The densities of states near the Fermi level given here for 14 crystals of four elements were obtained by calculation, with PBE as the method and CP2K as the code. Structural relaxation was carried out earlier with PBEsol, and the relaxed structures served as input for these calculations. The mean atomic mass is taken from the chemical formula and does not depend on the calculations.

| crystal | mean atomic mass (u) | DOS within 0.2 eV of the Fermi level (states/eV per atom) |
|---|---|---|
| Si3Ge2SnC2 (Cm) | 47 | 0.099 |
| TiNb2MoC2 (Cm) | 59 | 0.503 |
| Ba2TaFeO6 (P4/mmm) | 61 | 0.216 |
| Al4CoNiPt2 (P4/mmm) | 77 | 0.436 |
| In2Cd4AgIr (R3m) | 122 | 0.352 |
| Nb2SnPbO6 (P4/mmm) | 61 | 0.408 |
| Ti2WCN2 (P3m1) | 53 | 0.449 |
| HfTiSi2Ge2 (F222) | 71 | 0.337 |
| TiNi2PdSi4 (Pm) | 48 | 0.572 |
| Mn2Ni4PdPt (Pmmm) | 81 | 0.814 |
| SrZn2CO (P3m1) | 49 | 0.122 |
| Mo2Si2CN (Cmmm) | 46 | 0.550 |
| TiTa4VC4 (C2/m) | 87 | 0.256 |
| Zr2Ru3MoSi3 (Amm2) | 74 | 0.575 |

Among all entries, Mn2Ni4PdPt shows the highest density of states near the Fermi level and Si3Ge2SnC2 the lowest density of states near the Fermi level, with values of 0.814 states/eV per atom and 0.099 states/eV per atom respectively. No clear connection between the mean atomic mass and the density of states near the Fermi level can be seen in these results.